# Calculated entropy at 298 K, basal-plane thermal expansion coefficient at 300 K, density and bulk modulus for crystals of space group R3m that contain germanium

Below are the entropy at 298 K, basal-plane thermal expansion coefficient at 300 K, density and bulk modulus of 6 crystals of space group R3m that contain germanium. They were calculated with UPET, using PET-OMAD-S.

| crystal | entropy at 298 K (J/(K·mol of atoms)) | basal-plane thermal expansion coefficient at 300 K (×10⁻⁶/K) | density (g/cm³) | bulk modulus (GPa) |
|---|---|---|---|---|
| CdGeN2 | 22.6 | 10.39 | 6.594 | 127.3 |
| MgGeN2 | 15.2 | 6.67 | 4.331 | 136.9 |
| Si7Ge | 21.4 | 2.83 | 2.751 | 85.2 |
| Si3Ge | 22.8 | 3.22 | 3.162 | 82.2 |
| GeTe | 44.0 | 18.96 | 6.368 | 40.0 |
| ZnGeN2 | 18.3 | 2.96 | 5.995 | 158.1 |

Of all entries, the entropy at 298 K of GeTe was highest (44.0 J/(K·mol of atoms)), and that of MgGeN2 was lowest (15.2 J/(K·mol of atoms)). A higher entropy at 298 K generally went together with a lower bulk modulus.

CdGeN2 was an exception when compared with Si7Ge. Its entropy at 298 K was higher, 22.6 J/(K·mol of atoms) against 21.4 J/(K·mol of atoms), and yet its bulk modulus was higher, 127.3 GPa against 85.2 GPa. The mean entropy at 298 K was 18.7 J/(K·mol of atoms) for the 3 crystals that contain nitrogen, and 29.4 J/(K·mol of atoms) for the rest.